Below are calculated values for 9 films that contain gallium. The table gives the electron affinity, ionisation energy and band gap, computed with optB88-vdW in CP2K. Relaxation of the structures was done earlier, with PBE.

| crystal | crystal structure | film | electron affinity (eV) | ionisation energy (eV) | band gap (eV) |
|---|---|---|---|---|---|
| AlGaIn2N4(11-20) | P3m1 | 8.4 Å | 4.861 | 5.593 | 0.732 |
| VGaC2(10-10) | P6_3mc | 5.7 Å | 4.860 | 5.451 | 0.591 |
| GaAs(110) | zinc blende | 16.3 Å | 4.462 | 5.022 | 0.560 |
| Al3Ga2SbAs4(11-20) | R3m | 8.2 Å | 4.156 | 5.204 | 1.048 |
| AlGa4As5(11-20) | R3m | 8.1 Å | 3.925 | 5.051 | 1.127 |
| AlGaB2N4(11-20) | P3m1 | 4.3 Å | 3.760 | 5.265 | 1.505 |
| Ga2PN(11-20) | R3m | 3.6 Å | 3.708 | 5.881 | 2.173 |
| Al4GaSbAs4(11-20) | R3m | 4.1 Å | 3.655 | 5.483 | 1.828 |
| K3GaP2(110) | C2/c | 21.8 Å | 2.596 | 3.590 | 0.994 |

The largest band gap belongs to Ga2PN(11-20), at 2.173 eV. The smallest belongs to GaAs(110), at 0.560 eV. In general, a larger electron affinity goes with a smaller band gap.

AlGaB2N4(11-20) and K3GaP2(110) break the tendency. With 3.760 eV, AlGaB2N4(11-20) has a larger electron affinity than K3GaP2(110), which has 2.596 eV. Yet the band gap of AlGaB2N4(11-20), 1.505 eV, is larger than that of K3GaP2(110), 0.994 eV. A similar electron affinity does not mean a similar band gap. AlGaB2N4(11-20) has 3.760 eV and Ga2PN(11-20) has 3.708 eV, but their band gaps are 1.505 eV and 2.173 eV.